Computed values of minimum direct gaps for crystals that contain caesium

Listed in the table are the minimum direct gaps of 10 crystals that contain caesium, computed with LDA (VWN) using the FLEUR MaX-R8.1 code. Keep in mind that a different method, PBEsol, was used to relax the crystal structures before these calculations were done. The column with the mean atomic mass follows from the formula alone, not from the calculations.

| crystal | structure | minimum direct gap (eV) | mean atomic mass (u) |
|---|---|---|---|
| CsSrH3 | cubic perovskite | 2.395 | 44.71 |
| CsCdF3 | cubic perovskite | 4.266 | 60.46 |
| CsLiSe | P4/nmm | 2.323 | 72.94 |
| CsLaS2 | R-3m | 2.424 | 83.98 |
| CsCl | CsCl type | 5.027 | 84.18 |
| Cs2LiBiBr6 | Fm-3m | 3.149 | 96.12 |
| CsPbBrCl2 | P4/mmm | 1.475 | 98.18 |
| CsBiS2 | R-3m | 1.521 | 101.50 |
| CsGeI2Br | Cm | 0.706 | 107.85 |
| Cs2TeI6 | Fm-3m | 1.465 | 128.31 |

As a rule, though not without exceptions, the crystals whose mean atomic mass is higher have a smaller minimum direct gap. Not every pair follows this pattern. Compare CsCl and CsSrH3: CsCl has the higher mean atomic mass, 84.18 u to 44.71 u, and still its minimum direct gap, 5.027 eV, is larger than the 2.395 eV of CsSrH3.